**Computed distance to the site's neighbours and change in volume per atom for point defects in crystals that contain lead**

Below are the calculated distance to the site's neighbours and change in volume per atom of 15 point defects in crystals that contain lead. All values come from PBEsol calculations in Quantum ESPRESSO 7.5.

| crystal | crystal structure | defect | mean distance to neighbours (Å) | change in volume (%) |
|---|---|---|---|---|
| Ba2ZrPbO6 | Fm-3m | Rb-doped, cell of 40 atoms | 3.07 | 0.223 |
| Sn4PbSe5 | I4/mmm | 10% Cl | 3.06 | 0.948 |
| PbS2 | Ibam | Sb-doped, +1% biaxial strain in the (100) plane, cell of 24 atoms | 2.96 | -0.173 |
| Pb2SeS | P4/nmm | 25% P | 2.95 | -1.172 |
| MgPbSeS | R3m | 14.3% Cl | 2.94 | -0.413 |
| Pb4Se3S | P4/mmm | 6.25% Au | 2.93 | -1.482 |
| Ni3Pb2Se2 | R-3m | 25% Ga | 2.81 | -4.305 |
| PbF2 | fluorite | Cl-doped, cell of 24 atoms | 2.74 | 4.649 |
| Ni3Pb2S2 | R-3m | Sb-doped, −1.5% biaxial strain in the (0001) plane, cell of 28 atoms | 2.63 | -0.943 |
| Ge3Pb | P-4m2 | As-doped, cell of 32 atoms | 2.53 | -1.178 |
| BaZr2PbO6 | Pmm2 | Bi-doped, cell of 40 atoms | 2.40 | 0.535 |
| Ba2HfPbO6 | P4/mmm | Sb-doped, cell of 40 atoms | 2.02 | -0.168 |
| PbTiO3 | P4mm | Sb-doped, cell of 40 atoms | 1.98 | -1.212 |
| BaGe2PbO6 | P4/mmm | 12.5% Al | 1.97 | -0.416 |
| Si2PbC3 | P3m1 | P-doped, cell of 36 atoms | 1.87 | -0.511 |

Within this set, knowing the distance to the site's neighbours of a crystal says little about its change in volume per atom. Among these crystals, the change in volume per atom is largest for Cl-doped PbF2, at 4.649 %, and smallest for Ni3Pb2Se2 with 25% Ga, at -4.305 %.